For 9 crystals with the spinel structure, the density and lattice parameter a were calculated with CHGNet 0.3.0, using the chgnet package, and are given below. The mean atomic mass was taken from the formula and was not calculated.

```
crystal   density (g/cm³)  mean atomic mass (u)   a (Å)
FeAl2O4               4.1                 24.83   8.249
Al2CoO4               4.3                 25.27   8.187
ZnAl2O4               4.5                 26.19   8.176
Y2CdSe4               4.9                 86.59  11.825
Co2NiS4               5.0                 43.54   9.330
Cr2CuSe4              5.7                 69.06  10.419
GeNi2O4               5.8                 36.29   8.333
In2CdO4               6.7                 58.01   9.325
CuRh2O4               6.9                 47.62   8.621
```

In most cases, a larger lattice parameter a went with a higher mean atomic mass. FeAl2O4 and ZnAl2O4 went against this. With a lattice parameter a of 8.249 Å, FeAl2O4 exceeded ZnAl2O4, at 8.176 Å, yet the mean atomic mass of FeAl2O4 was 24.83 u and thus lower than the 26.19 u of ZnAl2O4.

The calculated lattice parameter a was largest for Y2CdSe4 (11.825 Å) and smallest for ZnAl2O4 (8.176 Å). Of the crystals in the table, 6 contain oxygen. Their lattice parameter a averaged 8.482 Å, whereas the others averaged 10.525 Å.